For 10 crystals of space group R-3m we have calculated the density of states near the Fermi level and transverse speed of sound with LDA, using CP2K 2026.2, and the results are collected in the following table.

| crystal | DOS within 0.2 eV of the Fermi level (states/eV per atom) | transverse speed of sound (km/s) |
|---|---|---|
| CdSnAs2 | 0.53 | 2.092 |
| Si3Ge | 0.44 | 4.416 |
| GeBi2Se4 | 0.39 | 1.532 |
| ZnGeTe2 | 0.31 | 2.051 |
| Cd2SeS | 0.27 | 2.315 |
| Cd2TeS | 0.26 | 2.041 |
| CaGe2 | 0.18 | 2.863 |
| SiSn | 0.17 | 2.481 |
| GeSb2Te2Se2 | 0.12 | 2.223 |
| ZnPbSe2 | 0.08 | 1.850 |

The density of states near the Fermi level spans a range from 0.08 states/eV per atom for ZnPbSe2 up to 0.53 states/eV per atom for CdSnAs2. One looks in vain here for a clear link between the transverse speed of sound and the density of states near the Fermi level.